The following 11 crystals of three elements are listed with their density and volume per atom, as calculated in SIESTA with PBE.

```
crystal,structure,density (g/cm³),volume per atom (Å³)
CdHg5Te6,Pm,6.96,37.38
LiLa5Si4,Amm2,4.86,27.81
LaIrSi3,I4mm,7.50,18.39
La2WO6,I-42m,6.09,16.89
Ta2NbSi6,C222,7.80,14.74
W3MoO12,Cmmm,6.22,14.01
MnSnO3,R3c,5.93,12.40
TiMoN,P3m1,7.08,12.34
TiMoN,I4_1md,7.17,12.18
Ta2MoN3,R32,12.90,10.73
Mg3Cu2O5,I4/mmm,4.78,9.72
```

The largest volume per atom belongs to CdHg5Te6, at 37.38 Å³. The smallest belongs to Mg3Cu2O5, at 9.72 Å³. Sorting by density gives no clear pattern in volume per atom. For each crystal, density is the mean atomic mass divided by the volume per atom. In u and Å³, this ratio multiplied by 1.6605 is in g/cm³.